Calculated values of maximum gap near the Fermi level and maximum atomic spin moment are given below for 12 point defects in crystals that contain silicon. All calculations used mBJ and were run in VASP 6.6.1. The geometries used here are those obtained from an earlier relaxation with PBEsol.

```
crystal     crystal structure                                                defect  max. gap near the Fermi level (eV)  max. spin moment of an atom (μB)
Si3Ge2                   C2/m  Ge vacancy (next to 1 Ge and 3 Si), cell of 29 atoms                               0.234                              0.01
Mg2HfSiAs4                I-4                            Al-doped, cell of 32 atoms                               1.356                              0.08
Si5GeN8                   I-4                            Bi-doped, cell of 28 atoms                               1.671                              0.18
Si2GeN4                 I-42d                            Sb-doped, cell of 28 atoms                               1.951                              0.20
Al4SiO8                  C2/m                     Al interstitial, cell of 27 atoms                               1.960                              0.06
BeSiN2                  I-42d                             C-doped, cell of 32 atoms                               1.998                              0.37
SiGeO4                   Cmmm                            Ag-doped, cell of 24 atoms                               2.128                              0.38
SnSiO4                   Cmmm                            In-doped, cell of 24 atoms                               2.721                              0.17
Si2Ge3SnN8                R3m                            Al-doped, cell of 28 atoms                               3.154                              0.10
SiGe3O8                  Immm                                               16.7% B                               3.201                              0.44
Si3N4                  P6_3/m                                              16.7% Al                               4.769                              0.33
Y2Si2O7                P2_1/m                            Al-doped, cell of 44 atoms                               6.616                              0.42
```

Crystals whose maximum gap near the Fermi level is larger mostly show a larger maximum atomic spin moment as well. Al-doped Si2Ge3SnN8 and Sb-doped Si2GeN4 are an exception: the maximum gap near the Fermi level of Al-doped Si2Ge3SnN8 is larger (3.154 eV against 1.951 eV), but its maximum atomic spin moment of 0.10 μB is smaller than that of Sb-doped Si2GeN4 (0.20 μB).